For 9 crystals of space group C2, the band gaps were computed at the PBE level in GPAW 26.7.0 with local orbitals and are listed here. We did not relax the structures again. They had been relaxed earlier with r2SCAN. The mean atomic mass was not a result of the calculations. It follows from the formula.

```
crystal      band gap (eV)  mean atomic mass (u)
AuPdSn4Bi4            0.00                   161
Ti3NbSi4Ge4           0.00                    53
ZrTi3Si4Ge4           0.00                    53
SiSn3O8               1.22                    43
TiSn2O6               2.75                    42
SiGe2SnO8             2.98                    35
YInSi2O7              3.65                    34
SiGe3O8               3.86                    31
YScSi2O7              4.56                    27
```

We split the table into the 6 crystals that contain oxygen and the rest. Their mean band gaps were 3.17 eV and 0.00 eV. In most cases, the crystals with the higher mean atomic mass showed the smaller band gap.